Table of density of states near the Fermi level and surface energy for films with (0001) faces

Here are density of states near the Fermi level and surface energy for 17 films with (0001) faces. The calculations used PBEsol and were carried out in GPAW.

| crystal | crystal structure | film | DOS within 0.2 eV of the Fermi level (states/eV per atom) | surface energy (J/m²) |
|---|---|---|---|---|
| Zn(0001) | hcp | 20.9 Å | 0.2 | 0.494 |
| TaCo3(0001) | R-3m | 16.4 Å | 1.3 | 3.099 |
| Ti(0001) | hcp | 4.6 Å | 2.0 | 2.053 |
| Ag(0001) | hcp | 4.7 Å | 0.3 | 1.007 |
| InAu3O2(0001) | R-3m | 10.1 Å | 0.0 | 0.170 |
| Rh(0001) | hcp | 4.3 Å | 1.9 | 2.284 |
| Pd(0001) | P6_3/mmc | 6.8 Å | 2.4 | 1.650 |
| NbMo3(0001) | R-3m | 5.5 Å | 1.1 | 3.316 |
| Ni3S2(0001) | R32 | 4.7 Å | 1.3 | 1.536 |
| CuS(0001) | P6_3/mmc | 13.5 Å | 0.2 | 0.723 |
| Cu(0001) | hcp | 12.5 Å | 0.3 | 1.619 |
| Al(0001) | hcp | 11.7 Å | 0.4 | 0.901 |
| Au(0001) | P6_3/mmc | 4.8 Å | 0.3 | 0.917 |
| Co3W(0001) | P6_3/mmc | 4.0 Å | 1.1 | 3.006 |
| Li2AuP(0001) | P6_3/mmc | 7.7 Å | 0.1 | 0.442 |
| ZnAlGa(0001) | R-3m | 13.8 Å | 0.3 | 0.712 |
| Ru3Re(0001) | P6_3/mmc | 8.6 Å | 1.2 | 3.145 |

The density of states near the Fermi level ranges from 0.0 states/eV per atom for InAu3O2(0001) to 2.4 states/eV per atom for Pd(0001). The densities of states near the Fermi level mostly follow the surface energies. A crystal with a higher surface energy usually has a higher density of states near the Fermi level. Compare NbMo3(0001) with Pd(0001). The surface energy of NbMo3(0001), 3.316 J/m², is higher than the 1.650 J/m² of Pd(0001). The density of states near the Fermi level of NbMo3(0001), 1.1 states/eV per atom, is lower than the 2.4 states/eV per atom of Pd(0001). This goes against the tendency. For the 3 crystals that contain gold, the density of states near the Fermi level averages 0.1 states/eV per atom. For all others it averages 1.0 states/eV per atom. Pd(0001) and Cu(0001) are close in surface energy (1.650 J/m² and 1.619 J/m²). They are far apart in density of states near the Fermi level (2.4 states/eV per atom and 0.3 states/eV per atom).